Using SevenNet at the SevenNet-l3i5 level, we obtain the volume per atom, density and formation energy for 11 crystals that contain sodium. The table below summarizes them. The column of mean atomic masses follows from the formulas and owes nothing to the calculations.

| crystal | volume per atom (Å³) | mean atomic mass (u) | density (g/cm³) | formation energy (eV/atom) |
|---|---|---|---|---|
| Na6BrCl5 (Cmmm) | 23.8 | 32.9 | 2.297 | −1.81 |
| Na2ZnS2 (P2_1/c) | 21.8 | 35.1 | 2.670 | −1.00 |
| NaScTi2O6 (I-42m) | 10.9 | 26.0 | 3.957 | −2.89 |
| Na2AlBSe4 (I-4) | 24.0 | 50.0 | 3.451 | −0.78 |
| NaLaRu2O6 (Fm-3m) | 12.2 | 46.0 | 6.250 | −1.60 |
| Na2AgSbBr6 (Fm-3m) | 35.0 | 75.5 | 3.582 | −0.89 |
| Na3PN2O6 (Imm2) | 14.4 | 18.7 | 2.148 | −1.17 |
| NaZr2BiO6 (C2/m) | 17.1 | 51.0 | 4.950 | −2.46 |
| Na3Li2F5 (I4/mmm) | 11.4 | 17.8 | 2.588 | −2.81 |
| Na3Al3Ga2N6 (P-6) | 12.5 | 26.7 | 3.552 | −0.19 |
| Na6ZnAlSn (Cm) | 28.4 | 38.8 | 2.270 | −0.05 |

On the whole, the formation energy grows with the volume per atom, although the trend admits exceptions. One exception concerns Na6BrCl5 and Na3Al3Ga2N6: Na6BrCl5 has the larger volume per atom, 23.8 Å³ compared with 12.5 Å³, but its formation energy, −1.81 eV/atom, is lower than the −0.19 eV/atom of Na3Al3Ga2N6. For the formation energy, Na6ZnAlSn marks the upper end of the table at −0.05 eV/atom, and NaScTi2O6 marks the lower end at −2.89 eV/atom. Averaged over the 3 crystals that contain aluminium, the formation energy is −0.34 eV/atom. For the rest of the table it is −1.83 eV/atom.

The calculations say nothing about whether all of these crystals can be made. Some of them are purely hypothetical.